This table covers 12 crystals of space group Imm2. For each crystal it gives bulk modulus, Young's modulus and volume per atom. The values come from PET-MAD-S 1.6 calculations run in UPET 0.3.1.

| crystal | bulk modulus (GPa) | Young's modulus (GPa) | volume per atom (Å³) |
|---|---|---|---|
| Hg3Te2Se | 41 | 31.9 | 33.56 |
| Ga2InSb3 | 45 | 64.6 | 30.85 |
| Al2In3Sb3As2 | 52 | 66.5 | 29.84 |
| Al2GaBi2P | 51 | 73.7 | 27.81 |
| Ga2InSbAs2 | 54 | 78.2 | 26.48 |
| Al2GaSb2P | 57 | 83.5 | 26.05 |
| Ga6In2BiAs6P | 59 | 86.6 | 24.94 |
| Ga3SbAs2 | 58 | 91.1 | 24.71 |
| HfNbW2Mo2 | 193 | 207.0 | 17.56 |
| Nb2AsP | 163 | 234.8 | 16.76 |
| Nb2CS | 195 | 317.5 | 13.53 |
| Zr2HfCN2 | 208 | 369.8 | 12.29 |

Sorted by Young's modulus, the crystals stand in exactly the reverse order of the ranking by volume per atom. There is no exception. Averaged over the 3 crystals that contain niobium, the volume per atom is 15.95 Å³. Averaged over the others, it is 26.28 Å³.